The table below lists the mean nearest-neighbour distance and elastic constant C44 of 12 crystals of space group P3m1. I calculated all values with PET-MAD-S 1.6 in UPET 0.3.1.

| crystal | mean nearest-neighbour distance (Å) | C44 (GPa) |
|---|---|---|
| GaBBi2 | 2.487 | 27.3 |
| ScGaAsN | 2.119 | 31.6 |
| ScAlIn2N4 | 2.037 | 54.8 |
| Na3Li3Sb2 | 2.921 | 7.6 |
| Ge3Pb | 2.564 | 22.1 |
| Al2InSb3 | 2.695 | 20.5 |
| MgCdHgTe3 | 2.818 | 7.6 |
| Zr2TaSi3C6 | 1.977 | 30.3 |
| GaInP2 | 2.412 | 31.6 |
| InAuPd2Sn | 2.701 | 23.2 |
| Si5Pb3 | 2.490 | 6.9 |
| Mg5HgTe4Se2 | 2.693 | 11.0 |

The mean nearest-neighbour distance ranges from 1.977 Å for Zr2TaSi3C6 up to 2.921 Å for Na3Li3Sb2. Crystals with a larger mean nearest-neighbour distance mostly have a lower elastic constant C44. Among the exceptions I count InAuPd2Sn and Si5Pb3. Here the crystal with the larger mean nearest-neighbour distance, InAuPd2Sn (2.701 Å against 2.490 Å), has the higher elastic constant C44 (23.2 GPa against 6.9 GPa). A similar mean nearest-neighbour distance does not guarantee a similar elastic constant C44. For GaBBi2 I get 2.487 Å and 27.3 GPa, for Si5Pb3 2.490 Å and 6.9 GPa.